## Density, formation energy and mean nearest-neighbour distance computed for crystals that contain carbon

We calculated the density, formation energy and mean nearest-neighbour distance of 10 crystals that contain carbon with PBE, using GPAW. The results are listed below.

<table>
<tr><th>crystal</th><th>structure</th><th>density (g/cm³)</th><th>formation energy (eV/atom)</th><th>mean nearest-neighbour distance (Å)</th></tr>
<tr><td>Al3B5C</td><td>Amm2</td><td>3.116</td><td>0.127</td><td>1.91</td></tr>
<tr><td>Cr2AlC</td><td>P6_3/mmc</td><td>5.337</td><td>-0.207</td><td>2.14</td></tr>
<tr><td>HfSi2C3</td><td>P6_3mc</td><td>6.063</td><td>-0.062</td><td>1.95</td></tr>
<tr><td>Mn3AlC</td><td>Pm-3m</td><td>6.125</td><td>-0.206</td><td>2.06</td></tr>
<tr><td>GeSnC2</td><td>P3m1</td><td>6.243</td><td>0.633</td><td>2.06</td></tr>
<tr><td>Mo4P2C</td><td>P-62m</td><td>8.129</td><td>-0.407</td><td>2.21</td></tr>
<tr><td>WSiC2</td><td>Pm</td><td>8.306</td><td>0.270</td><td>1.92</td></tr>
<tr><td>MoSnPbC</td><td>P3m1</td><td>8.434</td><td>0.881</td><td>2.27</td></tr>
<tr><td>Ta2Nb2CN3</td><td>P-6m2</td><td>11.294</td><td>-0.835</td><td>2.21</td></tr>
<tr><td>Ta2GaC</td><td>P6_3/mmc</td><td>12.758</td><td>-0.553</td><td>2.35</td></tr>
</table>

- The mean nearest-neighbour distance ranges from 1.91 Å for Al3B5C to 2.35 Å for Ta2GaC.
- There is a tendency for the mean nearest-neighbour distance to be larger when the density is higher.
- The tendency does not hold for WSiC2 and Cr2AlC. Although WSiC2 has a higher density (8.306 g/cm³ against 5.337 g/cm³), its mean nearest-neighbour distance of 1.92 Å is smaller than the 2.14 Å of Cr2AlC.